## Computed effective hole mass, band gap and volume per atom across crystals that contain nitrogen

Using VASP with r2SCAN+rVV10, the effective hole mass, band gap and volume per atom were calculated for 6 crystals that contain nitrogen, and the table below gives the values.

| crystal | structure | hole mass (mₑ) | band gap (eV) | volume per atom (Å³) |
|---|---|---|---|---|
| Zr3N4 | I-43d | 1.256 | 1.866 | 15.752 |
| Y6ScGaN8 | P2/m | 0.419 | 0.723 | 13.559 |
| Y6ScAlN8 | P2/m | 0.395 | 0.573 | 13.410 |
| B2PN | Pm | 1.244 | 1.835 | 12.507 |
| GaN | wurtzite | 0.430 | 2.314 | 11.365 |
| B2PN | P-4m2 | 0.276 | 0.655 | 8.679 |

The band gap spans from 0.573 eV for Y6ScAlN8 up to 2.314 eV for GaN. A tendency can be seen for the band gap to be larger in crystals whose effective hole mass is larger. Against this trend, Zr3N4 has a larger effective hole mass than GaN (1.256 mₑ and 0.430 mₑ), but a band gap that is smaller, 1.866 eV as opposed to 2.314 eV.